Crystals that contain lead: band gaps

This table lists the band gaps of 9 crystals that contain lead, calculated with G0W0@LDA in ABINIT. Structural relaxation was carried out separately, with rev-vdW-DF2, before the properties were computed. The mean atomic mass is not a calculated result. It follows directly from the chemical formula.

\begin{tabular}{lrrr}
\hline
crystal & structure & band gap (eV) & mean atomic mass (u) \\
\hline
PbS & rock salt & 0.77 & 119.63 \\
PbSe & P6\_3/mmc & 1.41 & 143.09 \\
PbIBr & P3m1 & 3.44 & 138.00 \\
SnPbBr4 & P2/m & 3.11 & 107.59 \\
PbO & Pmn2\_1 & 2.47 & 111.60 \\
SnPbO2 & P4mm & 1.29 & 89.48 \\
BePbSeS & P3m1 & 0.88 & 81.81 \\
PbTe & rock salt & 1.01 & 167.40 \\
SnPbSeS & P3m1 & 0.91 & 109.24 \\
\hline
\end{tabular}

These data do not suggest a clear dependence of the band gap on the mean atomic mass. Averaged over the 3 crystals that contain sulfur, the band gap is 0.85 eV, while the remaining crystals average 2.12 eV.